### Young's modulus, mean nearest-neighbour distance and formation energy across crystals of space group Cmmm

This table covers 7 crystals of space group Cmmm and gives Young's modulus, mean nearest-neighbour distance and formation energy for each. The values come from SevenNet-l3i5 calculations run in SevenNet 0.13.0.

| crystal | Young's modulus (GPa) | mean nearest-neighbour distance (Å) | formation energy (eV/atom) |
|---|---|---|---|
| KBiF4 | 28 | 2.329 | -2.5933 |
| ZrTeO4 | 168 | 2.146 | -2.0256 |
| Co3PdSi8 | 84 | 2.314 | -0.4310 |
| Fe4Co2NiPt | 139 | 2.462 | -0.1099 |
| NbV2W3 | 164 | 2.645 | -0.1031 |
| Fe5Co3Ni2 | 203 | 2.481 | -0.0857 |
| Mn2Ni9Pt | 184 | 2.484 | -0.0653 |

Mn2Ni9Pt has the highest formation energy in the table, -0.0653 eV/atom. KBiF4 has the lowest formation energy, -2.5933 eV/atom. Formation energy and mean nearest-neighbour distance go together, as a rule. A higher formation energy mostly comes with a larger mean nearest-neighbour distance. ZrTeO4 and KBiF4 go against this. ZrTeO4 has the higher formation energy (-2.0256 eV/atom against -2.5933 eV/atom) but the smaller mean nearest-neighbour distance (2.146 Å against 2.329 Å).